## Bulk modulus, Young's modulus and minimum optical phonon frequency computed for crystals of three elements

For 16 crystals of three elements, the table reports the bulk modulus, Young's modulus and minimum optical phonon frequency, computed at the PET-OMat-S level in UPET.

```json
[
  {"crystal": "MoTe2O9", "structure": "Cmmm", "bulk modulus (GPa)": 138, "Young's modulus (GPa)": 244, "min. optical phonon at Γ (cm⁻¹)": -334.61},
  {"crystal": "Al2CuRu3", "structure": "P-3m1", "bulk modulus (GPa)": 203, "Young's modulus (GPa)": 233, "min. optical phonon at Γ (cm⁻¹)": 122.70},
  {"crystal": "VGaSb", "structure": "P3_112", "bulk modulus (GPa)": 125, "Young's modulus (GPa)": 185, "min. optical phonon at Γ (cm⁻¹)": 85.66},
  {"crystal": "Mg3NiC4", "structure": "Immm", "bulk modulus (GPa)": 120, "Young's modulus (GPa)": 182, "min. optical phonon at Γ (cm⁻¹)": 151.28},
  {"crystal": "VAlMo", "structure": "I4mm", "bulk modulus (GPa)": 162, "Young's modulus (GPa)": 174, "min. optical phonon at Γ (cm⁻¹)": 191.49},
  {"crystal": "GdInN2", "structure": "R-3m", "bulk modulus (GPa)": 139, "Young's modulus (GPa)": 166, "min. optical phonon at Γ (cm⁻¹)": 88.19},
  {"crystal": "Ga2AsN", "structure": "P-4m2", "bulk modulus (GPa)": 89, "Young's modulus (GPa)": 139, "min. optical phonon at Γ (cm⁻¹)": 106.49},
  {"crystal": "Al5BiP4", "structure": "I-4", "bulk modulus (GPa)": 70, "Young's modulus (GPa)": 105, "min. optical phonon at Γ (cm⁻¹)": 96.07},
  {"crystal": "Al2GaAs3", "structure": "Imm2", "bulk modulus (GPa)": 64, "Young's modulus (GPa)": 99, "min. optical phonon at Γ (cm⁻¹)": 83.43},
  {"crystal": "Sr3Mg3N4", "structure": "P2/m", "bulk modulus (GPa)": 66, "Young's modulus (GPa)": 88, "min. optical phonon at Γ (cm⁻¹)": 53.63},
  {"crystal": "AlCuAg", "structure": "I4mm", "bulk modulus (GPa)": 107, "Young's modulus (GPa)": 80, "min. optical phonon at Γ (cm⁻¹)": 133.14},
  {"crystal": "Zn7Se3S4", "structure": "R3m", "bulk modulus (GPa)": 62, "Young's modulus (GPa)": 79, "min. optical phonon at Γ (cm⁻¹)": 31.75},
  {"crystal": "Cr5NiTe6", "structure": "P-3m1", "bulk modulus (GPa)": 49, "Young's modulus (GPa)": 62, "min. optical phonon at Γ (cm⁻¹)": 37.82},
  {"crystal": "Cu2BiSb", "structure": "P-6m2", "bulk modulus (GPa)": 72, "Young's modulus (GPa)": 58, "min. optical phonon at Γ (cm⁻¹)": 60.89},
  {"crystal": "Pb5TeSe4", "structure": "C2/m", "bulk modulus (GPa)": 42, "Young's modulus (GPa)": 55, "min. optical phonon at Γ (cm⁻¹)": 19.05},
  {"crystal": "K2SnI6", "structure": "P2_1/c", "bulk modulus (GPa)": 6, "Young's modulus (GPa)": 5, "min. optical phonon at Γ (cm⁻¹)": 18.53}
]
```

Of the crystals listed, Al2CuRu3 has the highest bulk modulus (203 GPa) and K2SnI6 the lowest (6 GPa). As a tendency, the Young's modulus is higher for crystals whose bulk modulus is higher. AlCuAg and Al5BiP4 run against the tendency: with a bulk modulus of 107 GPa against 70 GPa, AlCuAg has the higher bulk modulus, whereas its Young's modulus, 80 GPa against 105 GPa, is lower. A second departure from the tendency appears in the comparison of Cu2BiSb with Al2GaAs3. Here Cu2BiSb has the higher bulk modulus (72 GPa versus 64 GPa), whereas its Young's modulus, 58 GPa, is lower than the 99 GPa computed for Al2GaAs3.

In the phonon tables, a negative frequency denotes an imaginary frequency, which indicates that the structure is not stable in the form given.